On the minimum direct gaps of crystals of space group P3_121

This table collects calculated values of minimum direct gaps for 8 crystals of space group P3_121. The calculations used r2SCAN as implemented in GPAW. The formula alone fixes the mean atomic mass listed in the table.

| crystal | minimum direct gap (eV) | mean atomic mass (u) |
|---|---|---|
| InSbO4 | 2.41 | 50.1 |
| InAsO4 | 3.20 | 42.3 |
| GeO2 | 4.12 | 34.9 |
| BSbO4 | 3.25 | 32.8 |
| BAsO4 | 5.22 | 25.0 |
| BPO4 | 8.32 | 17.6 |
| BNO4 | 6.12 | 14.8 |
| B2O3 | 7.60 | 13.9 |

The minimum direct gap ranges from 2.41 eV for InSbO4 to 8.32 eV for BPO4. Crystals with a higher mean atomic mass tend to have a smaller minimum direct gap. The tendency does not hold for GeO2 and BSbO4. Although the mean atomic mass is higher for GeO2, at 34.9 u compared with 32.8 u, its minimum direct gap of 4.12 eV is larger than the 3.25 eV of BSbO4. Down the group, the minimum direct gap follows no single direction: BNO4 6.12 eV, BPO4 8.32 eV, BAsO4 5.22 eV, BSbO4 3.25 eV. The 5 crystals that contain boron have a mean minimum direct gap of 6.10 eV. The others average 3.24 eV.